## Table of mean nearest-neighbour distance, formation energy and density for crystals of 5 elements

For 16 crystals of 5 elements, the mean nearest-neighbour distance, formation energy and density given here were calculated with MACE-MPA-0, using MACE 0.3.16.

| crystal | mean nearest-neighbour distance (Å) | formation energy (eV/atom) | density (g/cm³) |
|---|---|---|---|
| K4Na4ICl3O2 (Amm2) | 2.50 | −1.51 | 2.156 |
| Al3GaInAs2P3 (Pm) | 2.43 | −0.45 | 3.688 |
| ZnAgP2HO7 (P-1) | 1.56 | −1.86 | 4.000 |
| HfAl4Si2GeO14 (Cm) | 1.73 | −2.94 | 4.329 |
| Cd2GeSnAsP3 (Pc) | 2.46 | −0.07 | 4.695 |
| Mg2Ge2Te3Se2S (Cm) | 2.65 | −0.42 | 4.782 |
| BaLiAgGeSe4 (I-4) | 2.59 | −0.94 | 4.970 |
| CdCu2GeSe2S2 (C2) | 2.37 | −0.38 | 5.016 |
| Ti2Al6Co2NiCu (Pmm2) | 2.57 | −0.40 | 5.053 |
| Al3Ga3Bi2SbAs3 (Cm) | 2.55 | −0.18 | 5.342 |
| ScAlGaInN4 (P2/m) | 2.15 | −0.68 | 6.088 |
| SrTiSnPbO6 (P4/mmm) | 2.16 | −2.39 | 7.038 |
| Sn2Pb3Te3SeS (C2) | 3.07 | −0.41 | 7.051 |
| LuYTaNbO8 (P2) | 1.99 | −3.36 | 7.423 |
| Ta4Nb4SiCN4 (C222) | 2.16 | −0.62 | 10.876 |
| Zr2HfTaNb4W4 (Pmm2) | 2.86 | −0.02 | 11.992 |

Taken as a whole, the table shows a tendency for the formation energy to be higher in crystals whose mean nearest-neighbour distance is larger. For BaLiAgGeSe4 (mean nearest-neighbour distance 2.59 Å, formation energy −0.94 eV/atom) and CdCu2GeSe2S2 (mean nearest-neighbour distance 2.37 Å, formation energy −0.38 eV/atom), the tendency fails: the larger mean nearest-neighbour distance belongs to BaLiAgGeSe4, yet its formation energy is lower. Mg2Ge2Te3Se2S and Cd2GeSnAsP3 form a further exception. The mean nearest-neighbour distance of Mg2Ge2Te3Se2S is larger (2.65 Å versus 2.46 Å), while its formation energy (−0.42 eV/atom) is lower than that of Cd2GeSnAsP3 (−0.07 eV/atom). The 5 crystals that contain oxygen have a mean formation energy of −2.41 eV/atom, and the others one of −0.42 eV/atom.